# Calculated formation energy, density and mean nearest-neighbour distance of crystals that contain sulfur

For this part of the work we calculated the formation energy, density and mean nearest-neighbour distance of 9 crystals that contain sulfur, using SevenNet-l3i5 as implemented in SevenNet, and the results are collected in the table below. The mean atomic mass depends only on the formula, so it is not an outcome of the calculations.

```json
[
  {"crystal": "Sn3Te2S (P-3m1)", "formation energy (eV/atom)": -0.32, "mean atomic mass (u)": 107.2, "density (g/cm³)": 5.981, "mean nearest-neighbour distance (Å)": 3.066},
  {"crystal": "Pb7Se2S5 (C2/m)", "formation energy (eV/atom)": -0.55, "mean atomic mass (u)": 126.3, "density (g/cm³)": 7.509, "mean nearest-neighbour distance (Å)": 3.011},
  {"crystal": "Pb4TeSe2S (P4mm)", "formation energy (eV/atom)": -0.50, "mean atomic mass (u)": 143.3, "density (g/cm³)": 7.653, "mean nearest-neighbour distance (Å)": 2.968},
  {"crystal": "Ge2As2Te4S (Cm)", "formation energy (eV/atom)": -0.04, "mean atomic mass (u)": 93.1, "density (g/cm³)": 5.531, "mean nearest-neighbour distance (Å)": 2.636},
  {"crystal": "Mg3Se2S (Imm2)", "formation energy (eV/atom)": -1.30, "mean atomic mass (u)": 43.8, "density (g/cm³)": 2.841, "mean nearest-neighbour distance (Å)": 2.512},
  {"crystal": "Ag3SF2 (Immm)", "formation energy (eV/atom)": -0.68, "mean atomic mass (u)": 65.6, "density (g/cm³)": 6.612, "mean nearest-neighbour distance (Å)": 2.446},
  {"crystal": "TaFeS4 (Cmmm)", "formation energy (eV/atom)": -0.55, "mean atomic mass (u)": 60.8, "density (g/cm³)": 5.744, "mean nearest-neighbour distance (Å)": 2.281},
  {"crystal": "Zn4SiS6 (Cc)", "formation energy (eV/atom)": -0.71, "mean atomic mass (u)": 43.8, "density (g/cm³)": 3.589, "mean nearest-neighbour distance (Å)": 2.264},
  {"crystal": "Al4CSN2 (I-42m)", "formation energy (eV/atom)": -0.90, "mean atomic mass (u)": 22.5, "density (g/cm³)": 2.937, "mean nearest-neighbour distance (Å)": 1.981}
]
```

The highest density in the table belongs to Pb4TeSe2S (7.653 g/cm³), and the lowest to Mg3Se2S (2.841 g/cm³). On the whole, crystals with a higher density also tend to have a higher mean atomic mass, although the trend is not without exceptions. The comparison between Ag3SF2 and Sn3Te2S runs the other way. Although the density of Ag3SF2 is higher, at 6.612 g/cm³ against 5.981 g/cm³, its mean atomic mass is lower, at 65.6 u against 107.2 u. That Sn3Te2S is less dense than Ag3SF2 even though its atoms are heavier follows from the volume per atom, 29.8 Å³ for Sn3Te2S against 16.5 Å³ for Ag3SF2. With density given by mass over volume per atom, the larger volume of Sn3Te2S settles the comparison.